This table holds calculated formation energies of 6 crystals that contain molybdenum. Method: RPA@r2SCAN, program: VASP. The structures used here are r2SCAN+D3(BJ) relaxations. Unlike the other columns, mean atomic mass needs no calculation beyond the formula.

```
crystal	structure	mean atomic mass (u)	formation energy (eV/atom)
TaMoS4	P-6m2	67.5	-1.125
MoS2	P6_3/mmc	53.4	-1.042
WMoS4	Cm	68.0	-1.013
WMoSe2S2	P3m1	83.6	-0.848
NbMoSe4	P-6m2	84.1	-0.829
MoSe2	P6_3/mmc	84.6	-0.754
```

The mean atomic mass and the formation energy tend to rise together: a higher mean atomic mass mostly comes with a higher formation energy. Compare TaMoS4 and MoS2: the mean atomic mass is higher for TaMoS4 (67.5 u, against 53.4 u), but the formation energy is lower (-1.125 eV/atom, against -1.042 eV/atom).